**Computed ionisation energy, electron affinity and band gap across sheets that contain hafnium**

Calculations with HSE06@PBE in GPAW gave the ionisation energy, electron affinity and band gap of 15 sheets that contain hafnium, which are listed here. Prior to these calculations, the structures were relaxed with PBE+D3(BJ).

```
crystal                       form  ionisation energy (eV)  electron affinity (eV)  band gap (eV)
Hf3Se5S               single layer                     6.0                   4.639           1.38
HfS2        turned 180°, S over Hf                     6.9                   4.843           2.04
Zr2HfSe6                  2 layers                     5.9                   4.785           1.10
ZrHf2SeS5                 2 layers                     6.6                   4.834           1.72
ZrHf2Se6                  3 layers                     5.9                   4.780           1.09
Hf4Se3S5                  3 layers                     6.4                   4.813           1.56
Hf3TeSe5              single layer                     5.6                   4.535           1.06
HfSe2                     2 layers                     5.9                   4.674           1.20
ZrHf2S6                   2 layers                     6.9                   4.872           2.01
HfS3                      2 layers                     6.5                   4.439           2.02
ZrHf3Se4S4            single layer                     6.2                   4.658           1.54
ZrHfS4                    4 layers                     6.8                   4.953           1.89
HfSn2Se6                  2 layers                     6.3                   5.360           0.91
HfBrN                     3 layers                     6.8                   3.453           3.33
ZrHfO4                    2 layers                     9.0                   2.742           6.30
```

As a rule, though with exceptions, the crystals with a higher ionisation energy also have a larger band gap. The tendency does not hold for HfSn2Se6 and HfSe2. Although HfSn2Se6 has the higher ionisation energy, 6.3 eV compared with 5.9 eV, its band gap of 0.91 eV is smaller than the 1.20 eV of HfSe2. The mean ionisation energy is 6.1 eV among the 9 crystals that contain selenium and 7.2 eV among the others.